Density of states near the Fermi level, distance to the site's neighbours and change in volume per atom of point defects in crystals that contain silver

We list 9 point defects in crystals that contain silver in the table below. Each row shows the density of states near the Fermi level, distance to the site's neighbours and change in volume per atom of one crystal. These values were computed with r2SCAN in VASP.

```
crystal,crystal structure,defect,DOS within 0.4 eV of the Fermi level (states/eV per atom),mean distance to neighbours (Å),change in volume (%)
SrAg2Si2,I4/mmm,25% Cu,0.31,2.5007,-3.55
Li2InAg,F-43m,"Ni-doped, cell of 32 atoms",0.33,2.6911,-2.04
Ta2Cu3Ag,P3m1,25% W,0.54,2.7971,-1.55
AgPt,R-3m,6.25% Li,0.44,2.7909,-0.81
CdAg,CsCl type,12.5% Li,0.24,2.8756,-0.80
Ag3Sb,Pmm2,8.33% Zn,0.30,3.0036,-0.02
Ag,R-3m,16.7% Au,0.26,2.9142,0.04
Hf2Ag,I4/mmm,10% Sc,0.45,3.0873,0.21
RbIn6Ag4,P-6m2,8.33% Hg,0.33,3.0279,1.17
```

Knowing the change in volume per atom of a crystal here says little about its density of states near the Fermi level. The highest density of states near the Fermi level belongs to Ta2Cu3Ag with 25% W. The lowest density of states near the Fermi level belongs to CdAg with 12.5% Li.